## Films that contain magnesium compared by band gap and ionisation energy

The table lists band gap and ionisation energy for 12 films that contain magnesium, calculated with PBE in SIESTA. Before the property calculations, each structure was relaxed with PBEsol.

```
crystal          crystal structure    film  band gap (eV)  ionisation energy (eV)
MgAlInO4(11-20)                R3m   8.2 Å           1.92                   5.610
MgScGaO4(11-20)                R3m   8.2 Å           3.11                   5.499
Mg3ZnO4(110)                P4/mmm  10.6 Å           2.71                   4.612
MgO(110)                 rock salt   8.9 Å           2.11                   4.359
MgHgTeSe(11-20)                R3m   6.7 Å           1.67                   5.356
CaMg2Sb2(0001)               P-3m1  14.9 Å           1.26                   3.621
MgHg4Te5(100)                I-4m2   4.6 Å           1.75                   5.188
NaMgF3(100)                   Pnma   8.2 Å           5.92                   7.817
Mg2As2O7(110)                 C2/m   5.1 Å           3.32                   7.419
Sr2MgB2S6(100)                C2/m  14.5 Å           1.47                   4.019
Mg4ZnO5(100)                  C2/m  17.2 Å           0.21                   3.968
Mg2SiSnN4(100)                 I-4   9.4 Å           0.16                   4.917
```

- In this table, a higher ionisation energy usually comes with a larger band gap.
- The tendency fails for MgHgTeSe(11-20) compared with Mg3ZnO4(110). Its ionisation energy is higher (5.356 eV against 4.612 eV), but its band gap is smaller (1.67 eV against 2.71 eV).
- The band gap ranges from 0.16 eV for Mg2SiSnN4(100) to 5.92 eV for NaMgF3(100).